### Calculated distance to the site's neighbours and change in volume per atom for point defects in crystals that contain indium

For this exercise we calculated the distance to the site's neighbours and change in volume per atom of 16 point defects in crystals that contain indium with PET-OMAD-S, using UPET 0.3.1, and collected the results in the table.

| crystal | crystal structure | defect | mean distance to neighbours (Å) | change in volume (%) |
|---|---|---|---|---|
| CaIn2Si2 | P4mm | 12.5% Pb | 3.32 | -0.97 |
| Al3InSb4 | P-43m | 25% Ge | 2.52 | -4.62 |
| AlIn3As2P2 | Pmm2 | 16.7% Hg | 2.56 | -0.39 |
| TaInSe2 | P-6m2 | 11.1% Ga | 3.22 | -0.58 |
| GaIn2P3 | Imm2 | Zn-doped, cell of 30 atoms | 2.36 | -0.17 |
| InGaZnO4 | R3m | 6.25% F | 2.17 | 1.47 |
| InTe | I4/mcm | 6.25% Zn | 2.70 | -1.84 |
| Al4InSb5 | Imm2 | 25% Ge | 2.69 | 0.80 |
| InCu7O4 | C2/m | Mg-doped, cell of 24 atoms | 1.92 | 0.42 |
| AlInCu | Amm2 | 8.33% Hg | 3.04 | -0.24 |
| InCuSe2 | I-42d | Pd-doped, cell of 32 atoms | 2.46 | -1.92 |
| Mg10InAs | Amm2 | 3.33% Cd | 3.11 | -0.38 |
| In2AsN | P3m1 | 16.7% Cd | 2.28 | -0.33 |
| Al2InP3 | P3m1 | Mg-doped, cell of 24 atoms | 2.47 | -0.51 |
| In2Pt | antifluorite | 12.5% Sn | 2.96 | 3.19 |
| In2SbP | R3m | 12.5% Cd | 2.68 | -1.14 |

The change in volume per atom is largest for In2Pt with 12.5% Sn, at 3.19 %, and smallest for Al3InSb4 with 25% Ge, at -4.62 %. Knowing the distance to the site's neighbours of a crystal here tells us little about its change in volume per atom. Al3InSb4 with 25% Ge (2.52 Å) and AlIn3As2P2 with 16.7% Hg (2.56 Å) are close in distance to the site's neighbours, yet they stand well apart in change in volume per atom, at -4.62 % and -0.39 %. Among the crystals that contain antimony, 3 in number, the change in volume per atom averages -1.65 %. The other crystals average -0.17 %.